**Crystals that contain oxygen: calculated volume per atom, effective electron mass, density and formation energy**

For 10 crystals that contain oxygen I computed the volume per atom, effective electron mass, density and formation energy with LDA. The calculations were carried out in GPAW, and the table summarizes the results.

```
crystal	volume per atom (Å³)	electron mass (mₑ)	density (g/cm³)	formation energy (eV/atom)
NaSbO3 (R3c)	11.08	0.5	5.777	-1.88
SiO2 (rutile)	7.77	0.5	4.280	-3.06
Na2TaNbO6 (R3)	11.43	0.7	6.039	-2.92
BaSrTaAlO6 (F-43m)	11.86	0.8	7.405	-3.43
Li4GeS2O2 (Cmcm)	13.51	0.7	2.683	-1.59
Mg6ZnCdO8 (Cmmm)	9.58	0.3	4.893	-2.61
SrHfTiPbO6 (I-4)	12.42	0.8	8.252	-3.17
BaSrZnMoO6 (R-3m)	12.28	1.4	6.524	-2.71
BeWO4 (F-43m)	19.32	2.6	3.679	-2.61
BaCaHf2O6 (P4/mmm)	13.60	0.5	7.697	-3.63
```

The density ranges from 2.683 g/cm³ for Li4GeS2O2 to 8.252 g/cm³ for SrHfTiPbO6. As a rule, though not without exception, a crystal with a higher formation energy has a lower density here. The trend breaks down for NaSbO3 relative to SiO2. Its formation energy is higher, at -1.88 eV/atom against -3.06 eV/atom, but its density is higher, at 5.777 g/cm³ against 4.280 g/cm³. The mean density is 7.394 g/cm³ among the 3 crystals that contain strontium and 5.007 g/cm³ among those that do not.